# Density and band gap of crystals that contain lithium

The table lists the density and band gap of 10 crystals that contain lithium, calculated with PBEsol in the unnamed plane-wave code. Mean atomic mass comes from the formula alone, not from the calculations.

```
crystal               mean atomic mass (u)  density (g/cm³)  band gap (eV)
Li4Ag2BiSb (P-4m2)                   71.78            6.529          0.000
Li2TaNbN2Cl2 (P-6m2)                 48.33            6.118          0.000
LiTaGaP3 (Ama2)                      58.42            6.098          0.000
LiInO (P4/mmm)                       45.92            5.772          0.000
LiGaAs (P6_3/mmc)                    50.53            4.979          0.000
LiTaCu2S4 (P-42m)                    55.40            4.146          1.877
LiGaSiSe4 (I-4)                      60.09            4.125          2.589
LiNbAlP3 (Ama2)                      36.62            3.203          0.000
NaLiCl2 (R-3m)                       25.21            2.201          5.466
Li2S (antifluorite)                  15.31            1.687          3.204
```

Density ranges from 1.687 g/cm³ for Li2S to 6.529 g/cm³ for Li4Ag2BiSb. Crystals with a higher density mostly have a smaller band gap. An exception: LiTaCu2S4, with density 4.146 g/cm³, has a band gap of 1.877 eV, while LiNbAlP3, with density 3.203 g/cm³, has 0.000 eV. So LiTaCu2S4 has the higher density, but its band gap is larger.

Calculations with PBEsol usually give band gaps smaller than those measured.